## Elastic constant C12, elastic constant C33 and mean nearest-neighbour distance of crystals of space group P4/nmm

Calculated values of elastic constant C12, elastic constant C33 and mean nearest-neighbour distance for 9 crystals of space group P4/nmm are collected in the table. The calculations used PBEsol in VASP.

```
crystal	C12 (GPa)	C33 (GPa)	mean nearest-neighbour distance (Å)
Cr4AlGa	139.96	302	2.4348
CaHfN2	141.20	201	2.1034
NbSiBi	92.18	194	2.7251
ZrCuSn2	80.55	147	2.7863
CaMgSi	16.83	93	2.8557
MoSeO	142.19	45	2.2815
KNaSe	14.72	38	3.0782
NaPbSb	19.50	34	3.1609
WS3	53.99	10	2.2106
```

Of the crystals in the table, NaPbSb has the largest mean nearest-neighbour distance, 3.1609 Å, and CaHfN2 the smallest mean nearest-neighbour distance, 2.1034 Å. As a rule, a higher elastic constant C12 goes with a smaller mean nearest-neighbour distance in this table. Compare Cr4AlGa with WS3: Cr4AlGa has the higher elastic constant C12, 139.96 GPa against 53.99 GPa, and still its mean nearest-neighbour distance (2.4348 Å) is larger than that of WS3 (2.2106 Å).